Calculated values of densities of states near the Fermi level for crystals that contain sulfur

We calculated the densities of states near the Fermi level of 21 crystals that contain sulfur with rev-vdW-DF2 as implemented in Quantum ESPRESSO 7.5, and the values are collected in the table. The mean atomic mass in the table was obtained from the chemical formula and was not a result of the calculations.

```
crystal    structure  mean atomic mass (u)  DOS within 0.2 eV of the Fermi level (states/eV per atom)
Ta2PdS6         C2/m                  73.4                                                       0.15
Pt3Se4S2        C2/m                 107.2                                                       0.16
HfPtTe2S2         Pm                 115.5                                                       0.19
MoSnS4         P-3m1                  57.1                                                       0.24
MgCu3S4         P4mm                  42.9                                                       0.34
TiW2Se3S3       P3m1                  83.2                                                       0.35
TaSnSe2S2       P3m1                  87.0                                                       0.36
PtTeS           P3m1                 118.2                                                       0.41
CoPS3           C2/m                  37.2                                                       0.42
ReWSe2S2       P-6m2                  98.7                                                       0.48
In4Se2SI          Cm                  97.0                                                       0.48
MoSbS3          P3m1                  62.8                                                       0.52
PtMoS4          C2/m                  69.9                                                       0.53
VWSe2S2         P3m1                  76.1                                                       0.54
TaPtS4          P2/m                  84.0                                                       0.55
TiNbS4         P-6m2                  44.8                                                       0.56
NiSBr           Pmmn                  56.9                                                       0.56
GaHgSeS          R3m                  95.3                                                       0.57
NbSnS4         P-6m2                  56.6                                                       0.57
ReSnSe2S2       P2/m                  87.8                                                       0.59
CoMoSe2S2         Cm                  62.8                                                       0.68
```

With 0.68 states/eV per atom, CoMoSe2S2 showed the highest density of states near the Fermi level of all entries. At the other end, the density of states near the Fermi level of Ta2PdS6 was 0.15 states/eV per atom. The mean atomic mass and the density of states near the Fermi level did not show any consistent trend with respect to each other in this set. With 57.1 u and 56.6 u, MoSnS4 and NbSnS4 hardly differed in mean atomic mass. Their density of states near the Fermi level, however, was 0.24 states/eV per atom and 0.57 states/eV per atom.